This table gives calculated values of the change in volume per atom, substitution energy and distance to the site's neighbours for 12 point defects in crystals that contain tantalum, obtained with PBEsol in the unnamed code.

| crystal | crystal structure | defect | change in volume (%) | substitution energy (eV) | mean distance to neighbours (Å) |
|---|---|---|---|---|---|
| TaSbO5 | Pm | F-doped, cell of 28 atoms | 1.671 | -0.81 | 2.031 |
| HfTaNbC3 | I4mm | Sn-doped, cell of 30 atoms | 1.268 | 5.27 | 2.287 |
| TaVC2 | R-3m | Zr-doped, cell of 28 atoms | 1.001 | -0.25 | 2.237 |
| Ta2NbAl12W | Pmmm | Cd-doped, cell of 32 atoms | 0.973 | 0.75 | 2.846 |
| TiTaCN | R3m | B-doped, cell of 28 atoms | 0.617 | 0.58 | 2.177 |
| Ta5Si3 | I4/mcm | Ge-doped, cell of 32 atoms | 0.326 | 0.47 | 2.776 |
| HfTaCN | Cm | Zr-doped, cell of 24 atoms | 0.290 | 0.02 | 2.278 |
| Ta2Ni3 | P4/nmm | Nb-doped, cell of 40 atoms | 0.036 | 0.25 | 2.578 |
| Ta3Pb | Pm-3n | Nb-doped, cell of 32 atoms | 0.011 | -0.25 | 3.088 |
| Ta4NbN5 | P-6m2 | Mo-doped, cell of 40 atoms | -0.406 | 1.51 | 2.203 |
| Zr2Ta5C7 | C2/m | V-doped, cell of 28 atoms | -1.030 | 0.92 | 2.213 |
| TaV4Mo | F-43m | Fe-doped, cell of 24 atoms | -1.043 | -0.50 | 2.423 |

In this set of crystals, substitution energy and change in volume per atom appear to be unrelated. Of the crystals in the table, 3 contain niobium. Their mean substitution energy is 2.51 eV, against 0.05 eV for the remaining crystals.